Calculated transverse speed of sound, shear modulus and minimum optical phonon frequency of 14 crystals of three elements (MACE-MPA-0, MACE 0.3.16).

| crystal | structure | transverse speed of sound (km/s) | shear modulus (GPa) | min. optical phonon at Γ (cm⁻¹) |
|---|---|---|---|---|
| LuTaO4 | Cmmm | 3.1 | 84.24 | -83.2 |
| YBiO4 | I4_1/amd | 2.2 | 29.64 | 11.2 |
| Ge5Sn4Pb | R3m | 1.6 | 14.77 | 20.6 |
| NbCo4Mo | F-43m | 2.7 | 68.41 | 43.0 |
| LaY2N3 | P-3m1 | 3.9 | 93.31 | 53.0 |
| TaSi5C6 | P3m1 | 5.0 | 119.39 | 75.5 |
| RuBiO3 | R3m | 2.2 | 42.72 | 80.4 |
| Fe5Rh4Ir | P4/m | 2.3 | 56.75 | 81.4 |
| Ir4SiGe | R-3m | 2.3 | 79.10 | 86.4 |
| ZrTaCu | I4mm | 1.7 | 30.53 | 91.4 |
| AlCuRh2 | Pmm2 | 2.8 | 72.36 | 91.8 |
| ZrZn2Al | P4/mmm | 3.6 | 77.92 | 120.0 |
| Al3BiO6 | R3 | 3.7 | 83.53 | 123.6 |
| Ti2CrN3 | P-3m1 | 4.8 | 131.88 | 152.1 |

On the whole, the shear modulus is higher where the transverse speed of sound is higher. AlCuRh2 is an exception: its transverse speed of sound is higher than that of Ir4SiGe (2.8 km/s against 2.3 km/s), yet its shear modulus is lower (72.36 GPa against 79.10 GPa). Of all entries, Ti2CrN3 has the highest shear modulus and Ge5Sn4Pb the lowest shear modulus, at 131.88 GPa and 14.77 GPa. A negative phonon frequency in the table marks an imaginary mode, which means that the structure is not stable as given.